## Calculated formation energy, density and mean nearest-neighbour distance for crystals of three elements

We run r2SCAN calculations in the unnamed plane-wave code on 7 crystals of three elements and collect their formation energy, density and mean nearest-neighbour distance in the table below. One column is not a calculated result: the mean atomic mass, which we read off the formula.

```
crystal,structure,formation energy (eV/atom),mean atomic mass (u),density (g/cm³),mean nearest-neighbour distance (Å)
Cu2AgSn,Cmcm,0.09,88,9.4,2.68
Cd4SeS3,P3m1,-0.81,78,4.9,2.56
Al5Co2Cu3,P4/mmm,-0.35,44,6.0,2.49
Ga3AsP2,Cc,-0.50,58,4.6,2.37
CoNiW2,Pmmm,0.14,121,15.5,2.62
TiTa2Ru3,P4/mmm,-0.52,119,12.9,2.69
TaNb3Cr8,P3m1,0.14,73,8.8,2.55
```

When the mean atomic mass goes up, the mean nearest-neighbour distance mostly goes up with it. Take Ga3AsP2 and Al5Co2Cu3. The mean atomic mass of Ga3AsP2 is higher, 58 u against 44 u, but its mean nearest-neighbour distance, 2.37 Å, is smaller than that of Al5Co2Cu3, 2.49 Å.